# Crystals that contain oxygen, band gaps

Table of band gaps, calculated with WC in Quantum ESPRESSO, covering 8 crystals that contain oxygen. Structures were relaxed beforehand with PBE. The mean atomic mass needs no calculation beyond the formula.

```
crystal              band gap (eV)  mean atomic mass (u)
BaSr2Ti3O9 (P-3m1)           1.807                    40
ZrHO (half-Heusler)          0.000                    36
BaSrHf2O6 (P4/mmm)           3.613                    68
In2O3 (Ia-3)                 0.806                    56
Ba2LaNbO6 (P4/mmm)           0.000                    60
Sr3TiMoO7 (I4mm)             0.000                    43
LiNbO3 (R-3)                 3.928                    30
TaPO4 (Cmcm)                 0.000                    46
```

Between the band gap and the mean atomic mass there is no clear connection in this set.